All values in the table were calculated with MACE-MPA-0 in MACE 0.3.16 and give the Debye temperature, formation energy and longitudinal speed of sound of 14 crystals that contain magnesium.

| crystal | structure | elastic Debye temperature (K) | formation energy (eV/atom) | longitudinal speed of sound (km/s) |
|---|---|---|---|---|
| Mg3Si2GeSb6 | P31m | 133 | 0.034 | 3.353 |
| MgPb2Se2S | Immm | 210 | -0.749 | 3.455 |
| MgAlGaSe4 | R3m | 223 | -0.773 | 3.772 |
| KMg2InS4 | I-42m | 235 | -1.098 | 4.303 |
| Mg5CdSe4S2 | Cm | 256 | -1.197 | 4.652 |
| Mg2ZnCdS2O2 | Pm | 342 | -1.516 | 5.345 |
| Mg7V | Fm-3m | 365 | 0.170 | 5.649 |
| MgHfO3 | R-3 | 471 | -3.333 | 5.850 |
| MgCuO2 | P-4m2 | 420 | -1.627 | 6.039 |
| MgGeO3 | Cm | 515 | -2.095 | 6.438 |
| Mg3Zn3Al3GaO12 | Cm | 523 | -2.415 | 7.294 |
| Mg4Zn3O7 | R3m | 634 | -2.233 | 7.441 |
| Mg3Zn2O5 | C2/m | 660 | -2.277 | 7.565 |
| MgSi2B2 | Pnnm | 620 | 0.107 | 8.441 |

In general, the longitudinal speed of sound is higher for crystals whose Debye temperature is higher. Against this tendency, MgHfO3 has a higher Debye temperature than MgCuO2 (471 K and 420 K) and still a lower longitudinal speed of sound (5.850 km/s and 6.039 km/s).

Averaged over the 3 crystals that contain selenium, the longitudinal speed of sound is 3.960 km/s. The remaining crystals average 6.156 km/s. In the table, the highest longitudinal speed of sound belongs to MgSi2B2 (8.441 km/s) and the lowest longitudinal speed of sound to Mg3Si2GeSb6 (3.353 km/s).